Elemental crystals: shortest interatomic distance, bulk modulus and c/a ratio from calculations

Each row is one of 7 elemental crystals, and the columns give the shortest interatomic distance, bulk modulus and c/a ratio. The numbers are calculated, using PBEsol as implemented in the unnamed plane-wave code.

| crystal | structure | shortest distance (Å) | bulk modulus (GPa) | c/a |
|---|---|---|---|---|
| Ge | I4_1/amd | 2.653 | 79 | 0.55 |
| Zr | P6/mmm | 2.871 | 102 | 0.63 |
| Sc | P6_222 | 3.119 | 53 | 2.51 |
| Rh | P6_3/mmc | 2.674 | 295 | 3.26 |
| Cu | P6_3/mmc | 2.515 | 168 | 3.29 |
| Li | R-3m | 3.053 | 14 | 7.32 |
| Mg | R-3m | 3.167 | 37 | 7.36 |

If you sort by shortest interatomic distance, the bulk modulus tends to drop as you go along. It is a tendency, not a strict rule. One pair that breaks the pattern is Zr and Ge. The shortest interatomic distance of Zr is 2.871 Å and that of Ge is 2.653 Å, yet the bulk modulus of Zr, 102 GPa, is higher than the 79 GPa of Ge. Take Ge and Rh, with shortest interatomic distance values of 2.653 Å and 2.674 Å. Those are nearly the same, but the bulk modulus comes out as 79 GPa for Ge and 295 GPa for Rh.